The table lists 14 point defects in crystals that contain copper with their maximum shift of a host atom, density of states near the Fermi level and outward shift of the neighbours. All values were calculated with PBE in the unnamed code.

```json
[
  {"crystal": "LiZr4CuS8", "crystal structure": "F-43m", "defect": "Cu-on-S antisite (next to 1 Li and 3 Zr), cell of 28 atoms", "max. shift of a host atom (Å)": 1.768, "DOS within 0.4 eV of the Fermi level (states/eV per atom)": 0.430, "mean outward shift of neighbours (Å)": 0.537},
  {"crystal": "Li4CuAgBi2", "crystal structure": "R3m", "defect": "Cu vacancy, cell of 31 atoms", "max. shift of a host atom (Å)": 0.354, "DOS within 0.4 eV of the Fermi level (states/eV per atom)": 0.106, "mean outward shift of neighbours (Å)": -0.079},
  {"crystal": "MnCuAs", "crystal structure": "Pnma", "defect": "Cu-on-As antisite, cell of 24 atoms", "max. shift of a host atom (Å)": 0.329, "DOS within 0.4 eV of the Fermi level (states/eV per atom)": 0.606, "mean outward shift of neighbours (Å)": -0.078},
  {"crystal": "Al4Cu3", "crystal structure": "C2/m", "defect": "Al-on-Cu antisite (next to 7 Al and 5 Cu), cell of 35 atoms", "max. shift of a host atom (Å)": 0.172, "DOS within 0.4 eV of the Fermi level (states/eV per atom)": 0.342, "mean outward shift of neighbours (Å)": 0.035},
  {"crystal": "SrCu4As2", "crystal structure": "R-3m", "defect": "Cu vacancy (next to 4 As and 6 Cu), cell of 27 atoms", "max. shift of a host atom (Å)": 0.159, "DOS within 0.4 eV of the Fermi level (states/eV per atom)": 0.240, "mean outward shift of neighbours (Å)": -0.082},
  {"crystal": "TiCuW", "crystal structure": "P3m1", "defect": "Cu-on-W antisite, cell of 27 atoms", "max. shift of a host atom (Å)": 0.143, "DOS within 0.4 eV of the Fermi level (states/eV per atom)": 1.116, "mean outward shift of neighbours (Å)": 0.005},
  {"crystal": "Al2CoCu", "crystal structure": "P4/mmm", "defect": "Al-on-Cu antisite, cell of 32 atoms", "max. shift of a host atom (Å)": 0.110, "DOS within 0.4 eV of the Fermi level (states/eV per atom)": 0.374, "mean outward shift of neighbours (Å)": 0.017},
  {"crystal": "CuAg11Sn4", "crystal structure": "Fmm2", "defect": "Sn vacancy (site 1 of 2), cell of 31 atoms", "max. shift of a host atom (Å)": 0.105, "DOS within 0.4 eV of the Fermi level (states/eV per atom)": 0.287, "mean outward shift of neighbours (Å)": -0.057},
  {"crystal": "Al4CoCu2Ir", "crystal structure": "Cmm2", "defect": "Co vacancy, cell of 31 atoms", "max. shift of a host atom (Å)": 0.095, "DOS within 0.4 eV of the Fermi level (states/eV per atom)": 0.188, "mean outward shift of neighbours (Å)": 0.017},
  {"crystal": "AlCu", "crystal structure": "R-3m", "defect": "Al-on-Cu antisite, cell of 32 atoms", "max. shift of a host atom (Å)": 0.080, "DOS within 0.4 eV of the Fermi level (states/eV per atom)": 0.320, "mean outward shift of neighbours (Å)": 0.025},
  {"crystal": "Al2CuIr", "crystal structure": "Cmme", "defect": "Cu-on-Ir antisite, cell of 32 atoms", "max. shift of a host atom (Å)": 0.078, "DOS within 0.4 eV of the Fermi level (states/eV per atom)": 0.199, "mean outward shift of neighbours (Å)": 0.003},
  {"crystal": "CuAg2Mo2", "crystal structure": "I4mm", "defect": "Ag-on-Cu antisite, cell of 25 atoms", "max. shift of a host atom (Å)": 0.070, "DOS within 0.4 eV of the Fermi level (states/eV per atom)": 0.750, "mean outward shift of neighbours (Å)": 0.057},
  {"crystal": "LuCu5", "crystal structure": "F-43m", "defect": "Cu vacancy (6-fold site), cell of 23 atoms", "max. shift of a host atom (Å)": 0.061, "DOS within 0.4 eV of the Fermi level (states/eV per atom)": 0.481, "mean outward shift of neighbours (Å)": -0.048},
  {"crystal": "Co2Cu", "crystal structure": "I4/mmm", "defect": "Cu vacancy, cell of 26 atoms", "max. shift of a host atom (Å)": 0.041, "DOS within 0.4 eV of the Fermi level (states/eV per atom)": 1.028, "mean outward shift of neighbours (Å)": -0.018}
]
```

Of all the crystals here, the Cu-on-S antisite in LiZr4CuS8 has the largest maximum shift of a host atom: 1.768 Å. At the other end sits the Cu vacancy in Co2Cu, with 0.041 Å. Knowing the density of states near the Fermi level of a crystal here does not help to guess its maximum shift of a host atom.